**Density, band gap, maximum atomic spin moment and volume per atom of crystals of space group R3**

Calculations with PBEsol in Quantum ESPRESSO gave the density, band gap, maximum atomic spin moment and volume per atom of the 8 crystals of space group R3 listed here.

\begin{tabular}{lrrrr}
\hline
crystal & density (g/cm³) & band gap (eV) & max. spin moment of an atom (μB) & volume per atom (Å³) \\
\hline
CrAl3O6 & 4.297 & 2.3 & 2.4 & 8.85 \\
MnAl3O6 & 4.308 & 0.0 & 3.2 & 8.94 \\
TiAl2GaO6 & 4.731 & 0.0 & 0.7 & 9.39 \\
TiGa3O6 & 5.855 & 0.0 & 0.6 & 10.01 \\
V2MnRuO6 & 5.969 & 0.0 & 3.3 & 9.85 \\
Co3RuSi4 & 7.218 & 0.0 & 0.3 & 11.22 \\
Co3RuSi3Ge & 7.832 & 0.0 & 0.3 & 11.52 \\
Fe3Co3Pd & 9.290 & 0.0 & 2.7 & 11.51 \\
\hline
\end{tabular}

The calculated density was highest for Fe3Co3Pd (9.290 g/cm³) and lowest for CrAl3O6 (4.297 g/cm³). As a tendency, the density was higher for crystals with a larger volume per atom. One exception was TiGa3O6: its volume per atom was larger than that of V2MnRuO6 (10.01 Å³ against 9.85 Å³), yet its density was lower (5.855 g/cm³ against 5.969 g/cm³). The workflow used the relation density = 1.6605 × mean atomic mass / volume per atom, with masses in u, volumes in Å³ and densities in g/cm³. The mean density was 5.032 g/cm³ for the 5 crystals that contain oxygen, and 8.113 g/cm³ for the rest.